The table lists the density, formation energy and mean nearest-neighbour distance of 16 crystals that contain copper, calculated with HSE06 in VASP. Mean atomic masses are taken from the formulas, not from the calculations.

```
crystal,density (g/cm³),formation energy (eV/atom),mean atomic mass (u),mean nearest-neighbour distance (Å)
Y2AlCu3O6 (C2/m),5.1,-2.39,40.95,1.9160
BaCu2O2 (I4_1/amd),5.9,-1.46,59.28,1.9979
ZnInCdCuS4 (I-4),4.6,-0.73,60.55,2.3860
ZnCu2GeS4 (Ama2),4.3,-0.57,49.17,2.2597
AlCuHg2Se4 (I-4),6.6,-0.56,100.95,2.4802
CdCu2SnS4 (I-42m),4.7,-0.52,60.81,2.3794
BeCu2GeSe4 (I-4),5.3,-0.52,65.58,2.3032
CdCu2SnSe2S2 (C2),5.2,-0.51,72.53,2.4010
CdCu2SnSe4 (I-4),5.6,-0.50,84.26,2.4871
AlGaCu2Te4 (Pc),5.5,-0.47,91.77,2.6064
Ga6Cu2AsP3Te4 (Fmm2),5.3,-0.43,76.48,2.4618
In3CuP2Te2 (P-4m2),5.4,-0.37,90.64,2.5796
TlCuSe2 (I-42d),6.9,-0.33,106.47,2.5039
CuSbS2 (Pnma),4.9,-0.30,62.36,2.3497
TlCu2BSe4 (I-4),6.4,-0.26,82.27,2.2467
CuAu (CsCl type),14.7,-0.07,130.26,2.6767
```

The formation energy ranges from -2.39 eV/atom for Y2AlCu3O6 to -0.07 eV/atom for CuAu. A higher mean atomic mass generally goes with a higher formation energy. Compare AlCuHg2Se4 and CuSbS2. The mean atomic mass is higher for AlCuHg2Se4 (100.95 u) than for CuSbS2 (62.36 u), while the formation energy is lower for AlCuHg2Se4 (-0.56 eV/atom) than for CuSbS2 (-0.30 eV/atom). The 3 crystals that contain aluminium have a mean formation energy of -1.14 eV/atom, against -0.51 eV/atom for the others. Whether each of these crystals can be synthesised is not established by such calculations. Some of them exist only on paper.